We ran PET-OMAD-S calculations in UPET 0.3.1 on 7 crystals of space group I4_1/a, and what you see in the table are the resulting Young's modulus, Grüneisen parameter, heat capacity at 300 K and Poisson's ratio.

```
crystal  Young's modulus (GPa)  Grüneisen parameter at 300 K  isobaric heat capacity at 300 K (J/(K·mol of atoms))  Poisson's ratio
BiAsO4                     119                           1.5                                                  19.6            0.350
WPbO4                       62                           1.4                                                  20.2            0.352
CaMoO4                      92                           1.4                                                  19.4            0.311
InAsO4                     136                           1.4                                                  18.8            0.350
ZrSiO4                     278                           1.1                                                  16.8            0.303
ZrGeO4                     236                           1.1                                                  18.3            0.319
SrWO4                       79                           1.1                                                  19.5            0.310
```

- Among these crystals, WPbO4 has the highest Poisson's ratio, 0.352, while ZrSiO4 has the lowest, 0.303.
- If you sort by Poisson's ratio, you'll see that the Grüneisen parameter mostly goes up along with it, so a higher Poisson's ratio tends to come with a larger Grüneisen parameter.
- Against the trend, WPbO4 has a higher Poisson's ratio than BiAsO4, 0.352 against 0.350, and a Grüneisen parameter that is smaller, 1.4 against 1.5.